Listed here are 9 films that contain platinum, each with its density of states near the Fermi level and work function as calculated in the unnamed plane-wave code at the HSE06 level. Before these calculations, all structures were relaxed with r2SCAN.

```
crystal          crystal structure    film  DOS within 0.2 eV of the Fermi level (states/eV per atom)  work function (eV)
Pt5Rh(110)                  P4/mmm   5.8 Å                                                       0.96                 5.7
PdPt2(110)                  I4/mmm   7.8 Å                                                       0.92                 5.5
InPt3(111)              Cu3Au type   6.9 Å                                                       0.46                 5.0
Fe3Pt(311)              Cu3Au type   4.4 Å                                                       0.31                 4.4
MgNbPt2(110)                P4/mmm  10.1 Å                                                       0.43                 4.4
YPt2Ge2(110)                P4/nmm   6.3 Å                                                       0.48                 4.3
AgPtBi2(10-10)               P-3m1  11.5 Å                                                       0.34                 4.1
Sc4GaPt3(11-20)               R-3m  11.6 Å                                                       0.45                 3.8
SrPt2Si(11-20)              P6_222   4.1 Å                                                       0.28                 3.1
```

The work function ranges from 3.1 eV for SrPt2Si(11-20) up to 5.7 eV for Pt5Rh(110). Crystals with a larger work function mostly have a higher density of states near the Fermi level as well, although the trend is not strict. Fe3Pt(311) and Sc4GaPt3(11-20) break the pattern: Fe3Pt(311) has the larger work function of the two (4.4 eV versus 3.8 eV), and still its density of states near the Fermi level (0.31 states/eV per atom) is lower than that of Sc4GaPt3(11-20) (0.45 states/eV per atom).